### Computed change in volume per atom, distance to the site's neighbours and density of states near the Fermi level for point defects in crystals that contain selenium

This table lists 12 point defects in crystals that contain selenium. For each one it gives the change in volume per atom, distance to the site's neighbours and density of states near the Fermi level. All values were calculated with LDA in CP2K.

| crystal | crystal structure | defect | change in volume (%) | mean distance to neighbours (Å) | DOS within 0.4 eV of the Fermi level (states/eV per atom) |
|---|---|---|---|---|---|
| ZrTiSe4 | P2/m | 25% Bi, −1.5% biaxial strain in the (100) plane | 7.23 | 2.96 | 0.53 |
| TiMoSe2S2 | P3m1 | Cl-doped, cell of 24 atoms | 0.56 | 2.47 | 0.34 |
| MoSnSe4 | P-6m2 | Bi-doped, cell of 24 atoms | 1.99 | 2.81 | 0.33 |
| MoTeSe | Pm | 12.5% Sb | 2.70 | 2.92 | 0.41 |
| TiSe2 | CdI2 type | 12.5% P | -2.68 | 2.41 | 0.31 |
| TiMoSe4 | P-6m2 | 6.25% As | -0.86 | 2.52 | 0.44 |
| AlCuSe2 | Amm2 | Si-doped, cell of 36 atoms | -0.08 | 2.54 | 0.20 |
| Mo4Te3SeS4 | P3m1 | 25% Cl | 0.44 | 2.52 | 0.30 |
| Mo4Te5Se3 | Pm | 12.5% In | 2.05 | 2.88 | 0.40 |
| ZrTeSe | P-6m2 | As-doped, cell of 24 atoms | 2.48 | 2.60 | 0.45 |
| AgSnSe2 | R-3m | 25% Ti | -2.33 | 2.63 | 0.30 |
| Sn2Te2SeS | P3m1 | 25% Bi | 1.44 | 2.90 | 0.39 |

- Now compare the change in volume per atom with the distance to the site's neighbours. A larger change in volume per atom mostly comes with a larger distance to the site's neighbours.
- The trend isn't perfect. Compare Cl-doped TiMoSe2S2 with AgSnSe2 with 25% Ti. Change in volume per atom: 0.56 % and -2.33 %. Distance to the site's neighbours: 2.47 Å and 2.63 Å. So Cl-doped TiMoSe2S2 has the larger change in volume per atom, but its distance to the site's neighbours is smaller.
- Put As-doped ZrTeSe and Sn2Te2SeS with 25% Bi side by side as well. Change in volume per atom: 2.48 % for As-doped ZrTeSe, 1.44 % for Sn2Te2SeS with 25% Bi. So As-doped ZrTeSe is the one with the larger change in volume per atom. Distance to the site's neighbours: 2.60 Å for As-doped ZrTeSe, 2.90 Å for Sn2Te2SeS with 25% Bi. Here the distance to the site's neighbours of As-doped ZrTeSe is the smaller one.